The mean nearest-neighbour distance, bulk modulus, maximum zone-centre phonon frequency without LO shift and shear modulus of 19 crystals that contain silicon were calculated with MACE-MPA-0, using MACE, and are collected in the table.

| crystal | structure | mean nearest-neighbour distance (Å) | bulk modulus (GPa) | max. phonon at Γ, no LO shift (cm⁻¹) | shear modulus (GPa) |
|---|---|---|---|---|---|
| Pt7IrSi8 | Pm | 2.43 | 199.14 | 384.5 | 72.0 |
| NiPd4Pt3Si8 | Pm | 2.42 | 158.82 | 379.0 | 64.6 |
| LaCrSi | P4/nmm | 2.70 | 54.65 | 299.4 | 16.4 |
| Zr2SiN3 | P-3m1 | 2.14 | 242.55 | 571.9 | 93.4 |
| ZrTaSi2 | Pmc2_1 | 2.54 | 173.49 | 402.4 | 101.2 |
| MnFePdSi | F-43m | 2.54 | 155.58 | 257.1 | 48.9 |
| HfRuSi | half-Heusler | 2.61 | 148.17 | 245.6 | 46.8 |
| Ni4SiGe3 | R3 | 2.41 | 140.29 | 319.9 | 35.9 |
| ZrSiO4 | Cmmm | 1.86 | 226.77 | 803.9 | 116.7 |
| Au4SiGeSb4 | Amm2 | 2.63 | 49.38 | 317.4 | 9.0 |
| Cd4SiSnO8 | I-4 | 1.93 | 69.41 | 797.2 | 15.3 |
| Pd6SiGeSn | P-6 | 2.54 | 137.06 | 291.0 | 38.1 |
| NbVSi2 | Pmmm | 2.55 | 181.48 | 390.0 | 70.6 |
| Co5Ni2Si2Ge2 | P3m1 | 2.33 | 181.15 | 374.4 | 59.7 |
| Zr2TiVSi8 | P2 | 2.54 | 148.84 | 364.1 | 88.5 |
| Pd3PtSiGe3 | Pm | 2.49 | 123.63 | 308.5 | 44.2 |
| Pd2Si | antifluorite | 2.48 | 137.36 | 293.0 | 44.5 |
| Co3Ni4Si4 | P3m1 | 2.30 | 198.83 | 400.9 | 62.2 |
| GaInSiGeO7 | P1 | 1.76 | 133.37 | 1001.1 | 55.4 |

GaInSiGeO7 has the highest maximum zone-centre phonon frequency without LO shift in the table (1001.1 cm⁻¹) and HfRuSi the lowest (245.6 cm⁻¹). The mean nearest-neighbour distance tends to fall as the maximum zone-centre phonon frequency without LO shift rises. Compare ZrTaSi2 with Ni4SiGe3: the maximum zone-centre phonon frequency without LO shift is 402.4 cm⁻¹ and 319.9 cm⁻¹ respectively, so ZrTaSi2 has the higher maximum zone-centre phonon frequency without LO shift, yet its mean nearest-neighbour distance is larger (2.54 Å against 2.41 Å).